The following table collects calculated values of the ionisation energy, electron affinity and minimum direct gap for 11 films with (100) faces. Each value was obtained with PBEsol, as implemented in GPAW 26.7.0. Each crystal structure had first been relaxed using r2SCAN.

| crystal | crystal structure | film | ionisation energy (eV) | electron affinity (eV) | minimum direct gap (eV) |
|---|---|---|---|---|---|
| Sn3TeSe2(100) | Immm | 8.7 Å | 4.308 | 3.827 | 0.491 |
| Si2Sn(100) | I-4m2 | 8.2 Å, H-capped | 4.363 | 3.546 | 0.817 |
| InTlS2(100) | I4/mcm | 15.5 Å | 5.767 | 4.836 | 0.931 |
| Mg5Te3Se2(100) | C2/m | 18.3 Å | 5.218 | 4.094 | 1.135 |
| B3P2N(100) | Imm2 | 7.5 Å | 5.465 | 4.625 | 1.140 |
| AlGa4P5(100) | Imm2 | 7.8 Å | 5.477 | 4.219 | 1.258 |
| SnSiO4(100) | P-42_1m | 9.1 Å | 7.154 | 5.279 | 1.874 |
| CdSeO4(100) | Pmn2_1 | 13.1 Å | 7.745 | 5.707 | 2.349 |
| Zn2CdS3(100) | Cmc2_1 | 5.9 Å | 6.457 | 3.838 | 2.619 |
| PbHBrO(100) | Pnma | 3.6 Å | 5.662 | 3.019 | 2.914 |
| SiO2(100) | rutile | 8.4 Å | 8.458 | 3.778 | 4.680 |

The table shows a tendency for the ionisation energy to grow as the minimum direct gap grows. The tendency does not hold for PbHBrO(100) and SnSiO4(100). Of the two, PbHBrO(100) has the larger minimum direct gap, at 2.914 eV compared with 1.874 eV. Its ionisation energy, however, is lower: 5.662 eV compared with 7.154 eV. The ionisation energy ranges from 4.308 eV for Sn3TeSe2(100) to 8.458 eV for SiO2(100).